# Computed band gaps of selected crystals that contain hafnium

We computed the band gaps of 11 crystals that contain hafnium with r2SCAN0 in VASP. The values are listed below. We did not relax the structures again. They had already been relaxed with PBEsol. No calculation is needed for the mean atomic mass, which follows from the formula.

\begin{tabular}{lrrr}
\hline
crystal & structure & band gap (eV) & mean atomic mass (u) \\
\hline
HfTi2Si3O12 & P1 & 7.025 & 30.6 \\
HfO2 & P4\_2/mnm & 6.771 & 70.2 \\
HfO2 & fluorite & 6.566 & 70.2 \\
BaSrHf2O6 & R3m & 6.381 & 67.8 \\
NaLaHf2O6 & P4/mmm & 6.284 & 61.5 \\
HfSiO4 & I4\_1md & 6.253 & 45.1 \\
Zr2HfTiO8 & P-42m & 6.169 & 44.7 \\
ZrHf2TiO8 & Pm & 5.731 & 52.0 \\
HfTiO4 & P2\_12\_12 & 5.474 & 48.4 \\
Sr2HfTiO6 & Pmm2 & 5.112 & 49.8 \\
Ba2HfTiO6 & Fm-3m & 5.042 & 59.7 \\
\hline
\end{tabular}

The band gap is largest for HfTi2Si3O12 (7.025 eV) and smallest for Ba2HfTiO6 (5.042 eV). The band gap does not follow the mean atomic mass in any obvious way here. The mean band gap is 5.759 eV for the 6 crystals that contain titanium and 6.451 eV for all other entries.